Comparing crystals of three elements by minimum direct gap and effective hole mass

Here the calculated minimum direct gap and effective hole mass are shown for 10 crystals of three elements. The values come from SCAN calculations carried out in GPAW. Before these calculations, the structures had been relaxed with a different method, r2SCAN. Unlike the other columns, the mean atomic mass needs no calculation, since it is fixed by the formula alone.

```
crystal                    mean atomic mass (u)  minimum direct gap (eV)  hole mass (mₑ)
CsSnI3 (cubic perovskite)                 126.5                     0.45           0.041
Cs2GeH6 (Fm-3m)                            38.3                     2.31           1.572
ZrHf2O6 (P-3m1)                            60.5                     4.18           0.707
Hf2TiO6 (P-3m1)                            55.6                     2.40           0.691
TlPbI3 (cubic perovskite)                 158.5                     1.47           0.128
MgGeN2 (R-3m)                              31.2                     3.42           0.672
CsPbI3 (cubic perovskite)                 144.2                     1.56           0.142
PbTiO3 (cubic perovskite)                  60.6                     2.02           0.440
LuGaO3 (P6_3/mmc)                          58.5                     3.17           1.178
KS3Br (R3m)                                43.0                     1.97           2.998
```

Looking at the effective hole mass column, KS3Br comes out on top with 2.998 mₑ and CsSnI3 at the bottom with 0.041 mₑ. As a general tendency, the mean atomic mass and the effective hole mass move in opposite directions: crystals whose mean atomic mass is higher usually have a smaller effective hole mass. MgGeN2 and LuGaO3 are one counterexample. The mean atomic mass of LuGaO3 (58.5 u) is higher than that of MgGeN2 (31.2 u), but the effective hole mass of LuGaO3 (1.178 mₑ) is larger than that of MgGeN2 (0.672 mₑ).